None of the values in this table are measured. The maximum gap near the Fermi level and maximum atomic spin moment of these 13 silver-doped crystals come from PBEsol calculations carried out in GPAW.

| crystal | crystal structure | defect | max. gap near the Fermi level (eV) | max. spin moment of an atom (μB) |
|---|---|---|---|---|
| Cs2Mg2I3Br3 | P-6m2 | Ag-doped, cell of 30 atoms | 3.140 | 0.183 |
| ZnCl2 | I-42d | Ag-doped, cell of 30 atoms | 2.920 | 0.347 |
| ZrO2 | P4_2/nmc | Ag-doped, cell of 24 atoms | 2.859 | 0.289 |
| CsCdBr3 | P6_3/mmc | Ag-doped, cell of 30 atoms | 2.185 | 0.282 |
| Ca2AsCl | P3m1 | Ag-doped, +1.5% biaxial strain in the (0001) plane, cell of 36 atoms | 1.586 | 0.075 |
| Mg2Ti3O8 | P6_3mc | Ag-doped, cell of 26 atoms | 1.497 | 0.354 |
| Mg2ZnO3 | P-3m1 | Ag-doped, cell of 24 atoms | 1.341 | 0.441 |
| MgZnO2 | P3m1 | Ag-doped, cell of 32 atoms | 1.164 | 0.307 |
| MgZn2O3 | P31m | Ag-doped, cell of 36 atoms | 0.974 | 0.286 |
| GeO2 | Pbcn | Ag-doped, cell of 24 atoms | 0.798 | 0.355 |
| TiMnO3 | R3c | Ag-doped, cell of 40 atoms | 0.582 | 4.072 |
| CrF2 | P2_1/c | Ag-doped, −1.2% biaxial strain in the (100) plane, cell of 36 atoms | 0.335 | 3.459 |
| MnS | R-3m | Ag-doped, cell of 28 atoms | 0.281 | 3.936 |

The largest maximum atomic spin moment in the table belongs to Ag-doped TiMnO3, at 4.072 μB, and the smallest to Ag-doped Ca2AsCl, at 0.075 μB. Here maximum gap near the Fermi level and maximum atomic spin moment tend to go in opposite directions: where the maximum gap near the Fermi level is larger, the maximum atomic spin moment is mostly smaller. The tendency does not hold everywhere. Take Ag-doped ZnCl2 and Ag-doped Ca2AsCl: Ag-doped ZnCl2 has the larger maximum gap near the Fermi level, 2.920 eV against 1.586 eV, but its maximum atomic spin moment of 0.347 μB is larger than the 0.075 μB of Ag-doped Ca2AsCl.